**Minimum direct gaps across crystals that contain sulfur**

For 19 crystals that contain sulfur, the minimum direct gaps given here were computed with HSE06, using the unnamed code. The crystal structures used here had been relaxed beforehand with rVV10. Unlike the other columns, the mean atomic mass comes from the formula alone and not from the calculations.

| crystal | mean atomic mass (u) | minimum direct gap (eV) |
|---|---|---|
| GeBiSbS4 (R3m) | 75.94 | 0.4 |
| ZnPbS2 (P-6m2) | 84.17 | 0.7 |
| CdSn5S6 (Cmm2) | 74.86 | 0.8 |
| CdHgS2 (P-6m2) | 94.28 | 0.9 |
| TiSnSeS3 (P3m1) | 56.95 | 1.0 |
| CdZnS2 (P-6m2) | 60.48 | 1.0 |
| ZrPt3Se4S4 (P2/m) | 93.38 | 1.1 |
| GeSnSeS3 (P3m1) | 61.08 | 1.2 |
| ScGe2SbS5 (P3m1) | 52.48 | 1.2 |
| WMoSe3S (P3m1) | 91.46 | 1.2 |
| Hf3TiS8 (P-3m1) | 69.98 | 1.3 |
| Ge4TeSeS2 (Pm) | 70.15 | 1.3 |
| SnSeS (Cm) | 76.58 | 1.5 |
| HgPbS2 (P3m1) | 117.98 | 1.7 |
| Sc3GeSbS7 (P3m1) | 46.14 | 1.8 |
| WMo3S8 (P-6m2) | 60.68 | 2.0 |
| ZrSnSeS3 (P3m1) | 64.18 | 2.0 |
| HfSnSeS3 (P3m1) | 78.73 | 2.1 |
| Hf3SnS8 (P-3m1) | 75.89 | 2.5 |

Plotted against each other, the mean atomic mass and the minimum direct gap of these crystals scatter without a clear trend. The minimum direct gap ranges from 0.4 eV for GeBiSbS4 to 2.5 eV for Hf3SnS8.